Listed below are 6 films that contain carbon with their mean nearest-neighbour distance and surface energy, each worked out in UPET with PET-MAD-S 1.6.

| crystal | crystal structure | film | mean nearest-neighbour distance (Å) | surface energy (J/m²) |
|---|---|---|---|---|
| Ta2VC3(001) | Immm | 4.6 Å | 2.125 | 3.961 |
| TaVC2(11-20) | R-3m | 4.6 Å | 2.076 | 3.770 |
| TaNbC(11-20) | P3m1 | 4.7 Å | 2.101 | 3.498 |
| NbCrC2(11-20) | P-6m2 | 8.7 Å | 2.020 | 2.898 |
| Si3SnC4(11-20) | P3m1 | 4.8 Å | 1.847 | 2.303 |
| Al2CS(11-20) | R3m | 8.6 Å | 1.998 | 1.293 |

The mean nearest-neighbour distance and the surface energy mostly go up together in this table: a larger mean nearest-neighbour distance usually comes with a higher surface energy. TaNbC(11-20) goes against this: its mean nearest-neighbour distance is larger than that of TaVC2(11-20) (2.101 Å against 2.076 Å), yet its surface energy is lower (3.498 J/m² against 3.770 J/m²).